The table below lists the minimum direct gaps of 7 crystals that contain germanium, calculated with MS2 in VASP 6.6.1. Structural relaxation had been done separately, with PBEsol. The mean atomic mass was not a result of the calculations. It followed from the chemical formula.

```
crystal	minimum direct gap (eV)	mean atomic mass (u)
Ge2CO6 (C2)	4.244	28.14
Ge2SnO6 (C222)	2.915	40.00
La2MgGeO6 (P4/mmm)	3.288	47.07
Cd2GeSnO6 (R3)	1.095	51.22
In2GeSnO6 (R3)	1.675	51.70
Hf3GeO8 (C2/m)	2.685	61.34
GePbSeS (Pmn2_1)	0.460	97.72
```

The largest minimum direct gap in the table belonged to Ge2CO6, at 4.244 eV, and the smallest to GePbSeS, at 0.460 eV. As a rule, where the mean atomic mass was higher, the minimum direct gap was smaller. Hf3GeO8 and Cd2GeSnO6 went against this trend. Hf3GeO8 had the higher mean atomic mass of the two (61.34 u against 51.22 u), yet its minimum direct gap was larger: 2.685 eV against 1.095 eV.